**Calculated mean nearest-neighbour distance, formation energy and band gap of crystals of space group Cm that contain oxygen**

This table collects calculated mean nearest-neighbour distance, formation energy and band gap for 8 crystals of space group Cm that contain oxygen, obtained with r2SCAN in the unnamed code. A calculated result does not prove that a crystal can be made. Some of the crystals in this set exist only on paper.

```json
[
  {"crystal": "Y2SiGeO7", "mean nearest-neighbour distance (Å)": 1.7785, "formation energy (eV/atom)": -3.1701, "band gap (eV)": 5.148},
  {"crystal": "Sc2SiGeO7", "mean nearest-neighbour distance (Å)": 1.7463, "formation energy (eV/atom)": -3.1030, "band gap (eV)": 5.035},
  {"crystal": "La2SiGeO7", "mean nearest-neighbour distance (Å)": 1.8095, "formation energy (eV/atom)": -3.0940, "band gap (eV)": 4.907},
  {"crystal": "Ta2O5", "mean nearest-neighbour distance (Å)": 1.9337, "formation energy (eV/atom)": -3.0326, "band gap (eV)": 3.604},
  {"crystal": "La4C4SO3", "mean nearest-neighbour distance (Å)": 2.0165, "formation energy (eV/atom)": -1.8756, "band gap (eV)": 2.859},
  {"crystal": "MgCd3O4", "mean nearest-neighbour distance (Å)": 2.0817, "formation energy (eV/atom)": -1.5752, "band gap (eV)": 0.735},
  {"crystal": "Ti2RuWO8", "mean nearest-neighbour distance (Å)": 1.8764, "formation energy (eV/atom)": -2.4653, "band gap (eV)": 0.242},
  {"crystal": "HfTiNb2O8", "mean nearest-neighbour distance (Å)": 1.9776, "formation energy (eV/atom)": -3.1181, "band gap (eV)": 0.000}
]
```

Crystals with a larger mean nearest-neighbour distance tend to have a smaller band gap. The tendency does not hold for La4C4SO3 and Ti2RuWO8. Although La4C4SO3 has a larger mean nearest-neighbour distance, 2.0165 Å against 1.8764 Å, its band gap of 2.859 eV is larger than the 0.242 eV of Ti2RuWO8.